Crystals that contain indium: Debye temperature, elastic constant C13, Young's modulus and density

We list below the Debye temperature, elastic constant C13, Young's modulus and density of 14 crystals that contain indium. None of these numbers is measured: all come from SevenNet-0+D3(BJ) calculations run in SevenNet 0.13.0.

```
crystal,structure,elastic Debye temperature (K),C13 (GPa),Young's modulus (GPa),density (g/cm³)
In4BiSb3,P-4m2,137.95,35.4,30.19,6.0
InN,wurtzite,350.35,76.7,124.83,6.8
LuIn3O6,R3,380.79,110.5,150.38,7.8
Ga2InBiO6,P-3m1,389.16,135.5,145.42,7.4
ScIn3O6,P-3m1,396.93,101.5,129.43,6.0
LuGa2InO6,P-3m1,445.25,131.4,180.51,7.4
ScInO3,R3m,450.00,91.2,143.37,5.3
AlIn3O6,R3,464.59,109.0,175.16,6.6
AlGa3In2N6,P3m1,498.31,104.6,191.64,6.0
Y2ScInN4,R3m,504.29,100.9,205.79,6.2
ScGa2InO6,R3,508.46,126.5,182.21,5.9
AlGa2InO6,P-3m1,509.98,123.3,176.92,5.8
ScGa6InN8,R-3m,532.42,113.7,222.70,7.1
Al3InO6,R3,698.98,111.1,260.43,5.1
```

- Of all the crystals in the table, Al3InO6 has the highest Young's modulus, 260.43 GPa, and In4BiSb3 the lowest, 30.19 GPa.
- If we compare two crystals, the one with the higher Young's modulus will in most cases also have the higher Debye temperature.
- One exception: AlGa3In2N6 has a higher Young's modulus than AlGa2InO6 (191.64 GPa against 176.92 GPa), while its Debye temperature is lower (498.31 K against 509.98 K).
- Likewise, LuIn3O6 has a higher Young's modulus than ScIn3O6 (150.38 GPa and 129.43 GPa), while its Debye temperature is lower: 380.79 K for LuIn3O6 and 396.93 K for ScIn3O6.

Whether all of these crystals can be made is not something these calculations reveal. Some exist only on paper.